We consider here 8 crystals that contain yttrium, whose minimum direct gaps were computed with MS2 in VASP and are listed in the table that follows. All structures had been relaxed beforehand at the PBEsol level. The column giving the mean atomic mass is derived from the formula, not from the calculations.

| crystal | structure | mean atomic mass (u) | minimum direct gap (eV) |
|---|---|---|---|
| YVO4 | I4_1/a | 34 | 3.064 |
| Y2AlBN4 | Pm | 34 | 0.757 |
| YGaN2 | R-3m | 47 | 2.135 |
| Rb2YTe2F | Cmmm | 89 | 1.571 |
| Y5GaN6 | P-6m2 | 50 | 1.193 |
| YAl3N4 | Pmmm | 28 | 1.950 |
| YAlN2 | I4_1/amd | 36 | 1.350 |
| KYHf2O6 | P4/mmm | 58 | 3.679 |

No evident connection between the minimum direct gap and the mean atomic mass emerges from these values. The 5 crystals that contain nitrogen have a mean minimum direct gap of 1.477 eV, the remainder one of 2.771 eV. No crystal in the table exceeds KYHf2O6 in minimum direct gap (3.679 eV), and none falls below Y2AlBN4 (0.757 eV).